## Mean nearest-neighbour distance and density across crystals of space group Pmma

Calculations with r2SCAN+D3(BJ) in VASP supplied the mean nearest-neighbour distance and density for the 9 crystals of space group Pmma listed here. Unlike the other columns, the mean atomic mass was not calculated but derived from each formula.

\begin{tabular}{lrrr}
\hline
crystal & mean nearest-neighbour distance (Å) & mean atomic mass (u) & density (g/cm³) \\
\hline
SiC & 1.830 & 20 & 3.160 \\
CuSiO3 & 1.685 & 28 & 4.136 \\
MgCl2 & 2.440 & 32 & 2.359 \\
CuGeO3 & 1.792 & 37 & 5.239 \\
CuSnO3 & 2.014 & 46 & 6.619 \\
NbWS4 & 2.417 & 67 & 6.000 \\
ZnTeCl & 2.365 & 76 & 4.715 \\
TiWSe4 & 2.532 & 91 & 7.141 \\
WMoSe4 & 2.526 & 99 & 8.036 \\
\hline
\end{tabular}

The largest mean nearest-neighbour distance in the table belongs to TiWSe4 (2.532 Å), the smallest to CuSiO3 (1.685 Å). Broadly speaking, mean nearest-neighbour distance and mean atomic mass increase together in this table. One departure from the rule concerns MgCl2 and CuSnO3. Although MgCl2 has the larger mean nearest-neighbour distance (2.440 Å, compared with 2.014 Å), its mean atomic mass of 32 u is lower than the 46 u of CuSnO3.